**Calculated bulk modulus, shear modulus, density and volume per atom of crystals that contain oxygen**

For each of 14 crystals that contain oxygen the table gives bulk modulus, shear modulus, density and volume per atom from SevenNet-l3i5 calculations run in SevenNet 0.13.0.

```
crystal             bulk modulus (GPa)  shear modulus (GPa)  density (g/cm³)  volume per atom (Å³)
BaSrIr2O6 (P4/mmm)               167.5                 50.4            8.905                13.154
YBiSeO2 (Cmcm)                    77.6                 20.5            7.234                18.771
LiLa2TaO6 (P2_1/c)               100.1                 47.8            7.002                13.321
ZnSnO3 (R32)                     151.0                 48.6            6.468                11.918
TiCd2SiO6 (P4/mmm)               207.9                 81.6            6.237                10.563
LiTaGeO5 (Pnma)                  102.1                 48.7            5.599                12.623
ZrHfTiNbO8 (P2)                  166.4                 32.4            5.464                13.638
Ba2As2O5 (P2_1/c)                 36.6                 19.4            4.979                18.697
ScTaO4 (Pmn2_1)                  108.3                 24.1            4.029                19.911
Mg2Al3GaO8 (R-3m)                177.0                 88.1            3.880                10.005
Ca9Ge2SnO3 (P-3m1)                61.1                 34.7            3.415                21.804
HfSi2SnO8 (P-4)                   15.8                  9.1            3.243                20.538
Mg3SO2 (P-3m1)                   121.3                 55.8            3.042                12.463
NaBO2 (P2_1/c)                    37.8                 18.2            2.012                13.579
```

Sorting by bulk modulus roughly sorts by shear modulus as well, with higher shear moduli mostly among crystals of higher bulk modulus. Not every pair fits. Although the bulk modulus of ZrHfTiNbO8 is higher than that of LiTaGeO5 (166.4 GPa, 102.1 GPa), its shear modulus, 32.4 GPa, is lower than the 48.7 GPa of LiTaGeO5. Compared with LiLa2TaO6, ScTaO4 too combines a higher bulk modulus (108.3 GPa against 100.1 GPa) with a lower shear modulus (24.1 GPa against 47.8 GPa). Of all entries, TiCd2SiO6 reaches the highest bulk modulus, 207.9 GPa, while HfSi2SnO8 has the lowest bulk modulus, 15.8 GPa.